The table lists 10 films with (010) faces together with their mean nearest-neighbour distance, work function and surface energy. All values were calculated with PBE in VASP.

```
crystal       crystal structure    film  mean nearest-neighbour distance (Å)  work function (eV)  surface energy (J/m²)
NiRuSi2(010)             Pmn2_1   5.5 Å                               2.3310               4.833                  2.640
InAs(010)             rock salt   8.2 Å                               2.7485               4.750                  0.425
NiIrSi2(010)             Pmc2_1  17.9 Å                               2.3344               4.670                  2.579
VCoSi(010)                 Pnma   3.6 Å                               2.2494               4.613                  2.474
W3Mo2(010)                 Fmmm   4.5 Å                               2.5936               4.549                  2.946
NiPtSn2(010)               Pnnm   7.1 Å                               2.6150               4.289                  0.927
NbMnP(010)                 Pnma   5.4 Å                               2.4134               4.285                  2.448
Ru2AsP(010)              Pmc2_1   6.5 Å                               2.2572               4.191                  1.883
HfTiGe2(010)               Amm2   5.8 Å                               2.6791               4.044                  1.560
Ba2InBi(010)               Amm2   5.3 Å                               3.2964               2.441                  0.539
```

The highest surface energy in this set belongs to W3Mo2(010), and the lowest surface energy belongs to InAs(010). Their values are 2.946 J/m² and 0.425 J/m². The surface energy and the mean nearest-neighbour distance tend to move in opposite directions. A crystal with a higher surface energy usually has a smaller mean nearest-neighbour distance. W3Mo2(010) and Ru2AsP(010) go against this tendency. W3Mo2(010) has the higher surface energy of the two (2.946 J/m² and 1.883 J/m²), but its mean nearest-neighbour distance of 2.5936 Å is larger than that of Ru2AsP(010), which is 2.2572 Å. NiRuSi2(010) and VCoSi(010) also go against the tendency. With 2.640 J/m², the surface energy of NiRuSi2(010) is higher than the 2.474 J/m² of VCoSi(010). Its mean nearest-neighbour distance, however, is larger, at 2.3310 Å compared with 2.2494 Å. Of the crystals in the table, 3 contain silicon. These have a mean surface energy of 2.564 J/m². The other crystals have a mean of 1.533 J/m².